We begin with a table of 17 crystals that contain iron and their Debye temperature, Young's modulus, elastic constant C33 and volume per atom. The values come from calculations with CHGNet 0.3.0, carried out in the chgnet package.

<table>
<tr><th>crystal</th><th>structure</th><th>elastic Debye temperature (K)</th><th>Young's modulus (GPa)</th><th>C33 (GPa)</th><th>volume per atom (Å³)</th></tr>
<tr><td>BaZrFe2O6</td><td>R3</td><td>352.92</td><td>93</td><td>128.03</td><td>13.0</td></tr>
<tr><td>Ti2FeNiO6</td><td>R3</td><td>463.24</td><td>120</td><td>161.16</td><td>10.6</td></tr>
<tr><td>ZrFe2PbO6</td><td>R3</td><td>323.32</td><td>91</td><td>129.12</td><td>12.6</td></tr>
<tr><td>Sr3FeTeO7</td><td>I4mm</td><td>381.57</td><td>108</td><td>99.79</td><td>14.6</td></tr>
<tr><td>ScFe2BiO6</td><td>R3</td><td>365.46</td><td>106</td><td>130.31</td><td>12.1</td></tr>
<tr><td>Ba2TaFeO6</td><td>P4/mmm</td><td>414.71</td><td>168</td><td>160.07</td><td>13.9</td></tr>
<tr><td>CrFe3O6</td><td>R3</td><td>503.46</td><td>144</td><td>183.37</td><td>10.5</td></tr>
<tr><td>Hf2FeNiO6</td><td>R3</td><td>353.69</td><td>124</td><td>147.73</td><td>11.8</td></tr>
<tr><td>La2TiFeO6</td><td>P4/mmm</td><td>436.93</td><td>157</td><td>268.49</td><td>12.4</td></tr>
<tr><td>FeRuBi2O6</td><td>R3</td><td>228.72</td><td>60</td><td>73.99</td><td>13.1</td></tr>
<tr><td>Fe2RuBiO6</td><td>R3</td><td>295.47</td><td>79</td><td>91.84</td><td>12.2</td></tr>
<tr><td>Ba2Fe2Se2OF2</td><td>I4/mmm</td><td>217.18</td><td>46</td><td>56.07</td><td>20.1</td></tr>
<tr><td>Ti2FeRuO6</td><td>R3</td><td>312.70</td><td>64</td><td>146.34</td><td>10.8</td></tr>
<tr><td>AlFe2BiO6</td><td>R3</td><td>387.98</td><td>119</td><td>171.25</td><td>11.4</td></tr>
<tr><td>LuCrFeO4</td><td>R3m</td><td>309.81</td><td>83</td><td>178.18</td><td>12.7</td></tr>
<tr><td>FeCuSO</td><td>P3m1</td><td>139.60</td><td>14</td><td>86.41</td><td>15.2</td></tr>
<tr><td>LaFe2BiO6</td><td>R3</td><td>338.11</td><td>106</td><td>105.22</td><td>12.7</td></tr>
</table>

Crystals with a higher elastic constant C33 tend to have a higher Debye temperature as well. An exception is LuCrFeO4. Its elastic constant C33 (178.18 GPa) is higher than that of Sr3FeTeO7 (99.79 GPa), while its Debye temperature (309.81 K) is lower than that of Sr3FeTeO7 (381.57 K). The elastic constant C33 of La2TiFeO6, 268.49 GPa, is the highest in the table, while that of Ba2Fe2Se2OF2, 56.07 GPa, is the lowest.

Not every crystal in this list has necessarily been made, and calculations like these cannot show whether it can be. Some exist only on paper.